## Calculated minimum direct gap and volume per atom of crystals of four elements

This table collects the calculated minimum direct gap and volume per atom of 14 crystals of four elements. ABINIT 10.8.3 serves for all calculations, which use PBEsol.

| crystal | structure | minimum direct gap (eV) | volume per atom (Å³) |
|---|---|---|---|
| CaGaGeH | P3m1 | 0.8 | 17.0 |
| Mg2ZnCdTe4 | P3m1 | 1.1 | 32.2 |
| AlB2Sb2As | P3m1 | 1.2 | 19.6 |
| SrMgFeH6 | F-43m | 1.4 | 9.1 |
| BaTi2PbO6 | P4/mmm | 2.0 | 12.3 |
| ZnGa4CdO8 | F-43m | 2.1 | 11.0 |
| Ba2HfTiO6 | Fm-3m | 2.4 | 13.4 |
| HfSi2GeO8 | Immm | 2.5 | 9.4 |
| HfTiPb2O6 | I4mm | 2.7 | 13.1 |
| SrLaAlO4 | I4mm | 3.2 | 12.5 |
| Y2VInO7 | Cm | 3.2 | 15.3 |
| YAl2GaO6 | R3 | 4.2 | 10.0 |
| BaZrB2O6 | R-3 | 4.3 | 13.0 |
| KNa2ScF6 | Fm-3m | 5.2 | 17.5 |

The table spans volume per atom values between 9.1 Å³, for SrMgFeH6, and 32.2 Å³, for Mg2ZnCdTe4. The entries do not reveal a consistent dependence of the volume per atom on the minimum direct gap. The 9 crystals that contain oxygen have a mean volume per atom of 12.2 Å³, and the remaining ones a mean volume per atom of 19.1 Å³.